This table collects the calculated maximum shift of a host atom, gap between filled and empty levels and defect formation energy of 9 point defects in crystals that contain hafnium. All values come from r2SCAN+D3(BJ) calculations carried out in VASP.

| crystal | crystal structure | defect | max. shift of a host atom (Å) | gap between filled and empty levels (eV) | defect formation energy (eV) |
|---|---|---|---|---|---|
| HfTiS4 | P-3m1 | Hf vacancy, cell of 23 atoms | 1.28 | 0.780 | 8.1 |
| Hf4TeSe7 | Pm | Hf vacancy (site 4 of 4), cell of 23 atoms | 0.77 | 0.000 | 7.1 |
| HfPtS4 | C2/m | Hf vacancy, cell of 35 atoms | 0.77 | 0.616 | 7.8 |
| Hf4TiSe10 | P-3m1 | Se vacancy (site 1 of 5), cell of 44 atoms | 0.33 | 0.000 | 4.2 |
| ZrHf2Se2S4 | C2/m | Hf interstitial, cell of 28 atoms | 0.12 | 0.000 | -1.3 |
| Hf2SnS6 | P-3m1 | Sn-on-S antisite (site 3 of 3), cell of 36 atoms | 0.10 | 0.000 | 4.7 |
| Hf3Se5S | P3m1 | Se-on-S antisite, cell of 36 atoms | 0.04 | 0.751 | 0.5 |
| ZrHfSe2S2 | P-3m1 | S-on-Se antisite, cell of 24 atoms | 0.02 | 0.692 | -0.5 |
| HfSnS4 | P3m1 | Hf-on-Sn antisite, cell of 24 atoms | 0.02 | 0.921 | -3.4 |

Crystals with a larger maximum shift of a host atom tend to have a higher defect formation energy as well. The Hf interstitial in ZrHf2Se2S4 is an exception: its maximum shift of a host atom is larger than that of the Se-on-S antisite in Hf3Se5S (0.12 Å against 0.04 Å), yet its defect formation energy is lower (-1.3 eV against 0.5 eV). The defect formation energy ranges from -3.4 eV for the Hf-on-Sn antisite in HfSnS4 to 8.1 eV for the Hf vacancy in HfTiS4. The defects are neutral, and their energies are for atoms exchanged with the pure elements.